The values below were calculated, not measured. They cover electron affinity and band gap for 12 films with (010) faces that contain carbon and were obtained with PBEsol in VASP.

```json
[
  {"crystal": "SiC(010)", "crystal structure": "Cm", "film": "5.9 Å", "electron affinity (eV)": 4.64, "band gap (eV)": 0.233},
  {"crystal": "CaCd2C3N6(010)", "crystal structure": "C2/m", "film": "5.3 Å", "electron affinity (eV)": 2.82, "band gap (eV)": 2.455},
  {"crystal": "K4SeC4S3N4(010)", "crystal structure": "–", "film": "13 Å, Se at the surface", "electron affinity (eV)": 1.95, "band gap (eV)": 3.956},
  {"crystal": "Si3GeC(010)", "crystal structure": "Cm", "film": "3.5 Å", "electron affinity (eV)": 4.33, "band gap (eV)": 0.830},
  {"crystal": "Pt2GeCO2(010)", "crystal structure": "Pc", "film": "10.8 Å", "electron affinity (eV)": 5.73, "band gap (eV)": 0.507},
  {"crystal": "LiC(010)", "crystal structure": "Immm", "film": "16.9 Å", "electron affinity (eV)": 3.61, "band gap (eV)": 2.620},
  {"crystal": "LiHC2O2(010)", "crystal structure": "P-1", "film": "14.1 Å", "electron affinity (eV)": 3.33, "band gap (eV)": 2.956},
  {"crystal": "Sr2CN2Cl2(010)", "crystal structure": "C2/m", "film": "8.5 Å", "electron affinity (eV)": 1.61, "band gap (eV)": 3.288},
  {"crystal": "Pb3Se2C3O7(010)", "crystal structure": "–", "film": "8 Å, Se at the surface", "electron affinity (eV)": 3.40, "band gap (eV)": 1.727},
  {"crystal": "Si2CSO(010)", "crystal structure": "Cc", "film": "9.3 Å", "electron affinity (eV)": 4.23, "band gap (eV)": 2.001},
  {"crystal": "Si4GeC3(010)", "crystal structure": "Cm", "film": "6.4 Å", "electron affinity (eV)": 4.31, "band gap (eV)": 0.615},
  {"crystal": "Si2Ge3C(010)", "crystal structure": "Cm", "film": "3.6 Å", "electron affinity (eV)": 4.21, "band gap (eV)": 0.731}
]
```

A tendency showed between electron affinity and band gap: as one rose, the other mostly fell. Against this tendency, K4SeC4S3N4(010) had a larger electron affinity than Sr2CN2Cl2(010) (1.95 eV and 1.61 eV) but a larger band gap (3.956 eV and 3.288 eV). Averaged over the 3 crystals that contain nitrogen, the electron affinity was 2.13 eV. For the rest it was 4.20 eV. In electron affinity, the table spanned 1.61 eV (Sr2CN2Cl2(010)) to 5.73 eV (Pt2GeCO2(010)).